# Calculated formation energy and effective electron mass of crystals of space group Pm

For 9 crystals of space group Pm, the table gives the formation energy and effective electron mass as calculated with PBE+D3(BJ) in GPAW 26.7.0.

```
crystal,formation energy (eV/atom),electron mass (mₑ)
Sc3SbTe3Se3,-1.0908,0.85
NbReMo2S8,-1.0106,0.70
W2Mo2Se3S5,-0.8524,0.64
Al4Te2SeS,-0.5079,0.50
Sn4Se5S3,-0.4368,0.29
Ga4Te2SeS,-0.4584,0.29
Sb4Te3Se3,-0.1745,0.24
In8Te2Se3S3,-0.4637,0.10
In4Te2SeS,-0.3835,0.09
```

Where the effective electron mass is larger, the formation energy is mostly lower. Sn4Se5S3 runs against this tendency: its effective electron mass is larger than that of In8Te2Se3S3 (0.29 mₑ vs. 0.10 mₑ), but its formation energy is higher (−0.4368 eV/atom vs. −0.4637 eV/atom). Of all entries, Sc3SbTe3Se3 has the largest effective electron mass and In4Te2SeS the smallest effective electron mass, with 0.85 mₑ and 0.09 mₑ. The effective electron mass drops at each step along Al4Te2SeS 0.50 mₑ, Ga4Te2SeS 0.29 mₑ, In4Te2SeS 0.09 mₑ, in which one element moves down its group.